Table of density of states near the Fermi level and surface energy for films that contain germanium

This table covers 10 films that contain germanium. For each of them it gives the density of states near the Fermi level and surface energy. The values come from PBE calculations run in the unnamed code.

| crystal | crystal structure | film | DOS within 0.2 eV of the Fermi level (states/eV per atom) | surface energy (J/m²) |
|---|---|---|---|---|
| Ta2NbGe6(001) | C222 | 6.8 Å | 0.948 | 1.806 |
| NiPdSiGe(100) | Pmn2_1 | 5.2 Å | 0.425 | 1.226 |
| Mo2SiGe(100) | P2_1 | 4.9 Å | 0.695 | 1.802 |
| KNaGe7(11-20) | P3m1 | 12.6 Å | 0.259 | 0.246 |
| MoSiGe(100) | Pmn2_1 | 3.4 Å | 0.587 | 1.827 |
| CaSiGe(11-20) | R3m | 11.8 Å | 0.219 | 0.870 |
| NiGe(001) | Pnma | 8.8 Å | 0.506 | 1.367 |
| VSiGe(110) | F222 | 8.2 Å | 0.827 | 1.884 |
| PdPtSiGe(010) | P2_1/m | 7.2 Å | 0.365 | 1.210 |
| LuNi2Ge2(100) | I4/mmm | 8.1 Å | 0.613 | 1.441 |

VSiGe(110) has the highest surface energy of the table, 1.884 J/m². KNaGe7(11-20) has the lowest, 0.246 J/m². The density of states near the Fermi level and the surface energy tend to rise together. This holds for most, though not necessarily all, entries. An exception appears with Mo2SiGe(100) and MoSiGe(100). With 0.695 states/eV per atom, Mo2SiGe(100) has the higher density of states near the Fermi level, while MoSiGe(100) has 0.587 states/eV per atom. The surface energy of Mo2SiGe(100), 1.802 J/m², is lower than the 1.827 J/m² of MoSiGe(100).